Calculated density, formation energy and mean nearest-neighbour distance for crystals of space group R32

This table holds calculated density, formation energy and mean nearest-neighbour distance for 12 crystals of space group R32. The method was SevenNet-l3i5, and the program was SevenNet 0.13.0.

```
crystal    density (g/cm³)  formation energy (eV/atom)  mean nearest-neighbour distance (Å)
LaIn2BO6               6.0                      -1.929                                1.848
CdSiO3                 5.9                      -1.782                                1.914
CaHfAl2O6              6.1                      -3.062                                1.942
SrHfAl2O6              6.7                      -2.997                                1.967
BaHfAl2O6              7.0                      -2.848                                2.009
CaSc2HfO6              5.4                      -3.253                                2.039
LaYGa2O6               6.5                      -2.645                                2.061
Ni3S2                  6.0                      -0.389                                2.246
Al3S2                  2.0                      -0.084                                2.404
Mo3As2P                8.2                      -0.359                                2.520
Ni6BiSb5               9.1                      -0.241                                2.585
RhRu5                 12.1                      -0.002                                2.659
```

The mean nearest-neighbour distance is largest for RhRu5 and smallest for LaIn2BO6. Formation energy and mean nearest-neighbour distance tend to rise together in this table. The tendency fails for LaIn2BO6 and CaSc2HfO6: formation energy -1.929 eV/atom against -3.253 eV/atom, mean nearest-neighbour distance 1.848 Å against 2.039 Å. The crystal with the higher formation energy, LaIn2BO6, has the smaller mean nearest-neighbour distance. In the series CaHfAl2O6 1.942 Å, SrHfAl2O6 1.967 Å, BaHfAl2O6 2.009 Å, one element moves down its group and the mean nearest-neighbour distance rises each time.